## Formation energy and longitudinal speed of sound of crystals that contain tellurium

Values for formation energy and longitudinal speed of sound of 9 crystals that contain tellurium come from PBE calculations run in VASP 6.6.1.

| crystal | structure | formation energy (eV/atom) | longitudinal speed of sound (km/s) |
|---|---|---|---|
| Tl2Te5 | I4/m | -0.03 | 1.65 |
| GeTe | R3m | -0.09 | 3.30 |
| Sn3TeSe2 | P-3m1 | -0.39 | 3.71 |
| MgHgTe2 | P6_3mc | -0.51 | 2.99 |
| Zn3Cd2TeSe4 | Imm2 | -0.61 | 3.77 |
| Zn5TeSe3S | Imm2 | -0.65 | 4.26 |
| Mg2ZnCdTe2Se2 | Cmm2 | -0.79 | 3.75 |
| Mg4TeSe3 | R3m | -1.14 | 4.30 |
| Y2Te2S | P-6m2 | -1.49 | 3.90 |

The longitudinal speed of sound ranges from 1.65 km/s for Tl2Te5 to 4.30 km/s for Mg4TeSe3. The formation energy and the longitudinal speed of sound tend to move in opposite directions: higher formation energy, lower longitudinal speed of sound. GeTe and MgHgTe2 go against this: GeTe has the higher formation energy (-0.09 eV/atom vs -0.51 eV/atom), yet its longitudinal speed of sound is higher (3.30 km/s vs 2.99 km/s). The 5 crystals that contain selenium have a mean longitudinal speed of sound of 3.96 km/s, the others 2.96 km/s.